Shear modulus, mean nearest-neighbour distance and transverse speed of sound of crystals of space group Pmn2_1

Let's look at 10 crystals of space group Pmn2_1. We use UPET with PET-MAD-S 1.6 to calculate their shear modulus, mean nearest-neighbour distance and transverse speed of sound, and the table sums them up.

```
crystal,shear modulus (GPa),mean nearest-neighbour distance (Å),transverse speed of sound (km/s)
CdHgS2,14.05,2.549,1.520
InCd2AgS4,13.56,2.502,1.685
CuAgSb2S4,18.34,2.380,1.910
IrTeSe,46.10,2.579,2.142
Ca2Cl3F,18.73,2.551,2.654
Sr2Ca2SiGe,25.58,3.116,2.806
Al2SbAs,33.47,2.517,2.896
Mg3AlBS6,26.02,2.158,3.333
Ca6AsPN2,42.32,2.515,3.786
Nb4CN3,185.60,2.201,4.777
```

Shear modulus and transverse speed of sound tend to move together here: a higher shear modulus usually comes with a higher transverse speed of sound. Not every pair follows it. IrTeSe has a shear modulus of 46.10 GPa and Mg3AlBS6 one of 26.02 GPa, but the transverse speed of sound of IrTeSe is 2.142 km/s, which is lower than the 3.333 km/s of Mg3AlBS6. If we scan the shear modulus column, Nb4CN3 comes out on top and InCd2AgS4 ends up at the bottom.